Computed values of volume per atom and band gap for crystals of two elements

I used the unnamed code with r2SCAN+rVV10 to calculate the volume per atom and band gap of 15 crystals of two elements. The table collects the results.

| crystal | structure | volume per atom (Å³) | band gap (eV) |
|---|---|---|---|
| HC2 | P2_1/c | 9.39 | 2.5 |
| AlNi | CsCl type | 11.66 | 0.0 |
| HfO2 | P4_2/mnm | 12.48 | 4.5 |
| RhSi | P2_13 | 12.75 | 0.0 |
| In3O4 | Fd-3m | 14.07 | 0.0 |
| Pd4W | I4/m | 14.63 | 0.0 |
| IrW | P4/mmm | 14.77 | 0.0 |
| MoSe2 | Pa-3 | 20.59 | 0.0 |
| GaS | P6_3mc | 21.56 | 1.9 |
| GaS | R-3m | 21.62 | 1.9 |
| AuSn2 | R-3m | 24.63 | 0.0 |
| ZnTe | P6_422 | 25.48 | 1.1 |
| CrBr2 | C2/m | 26.66 | 0.8 |
| CaCl2 | CdI2 type | 27.57 | 5.7 |
| PbSe | rock salt | 28.94 | 0.6 |

I see no clear relation between the volume per atom and the band gap in this table. The volume per atom of PbSe, 28.94 Å³, is the largest in the table, and that of HC2, 9.39 Å³, is the smallest.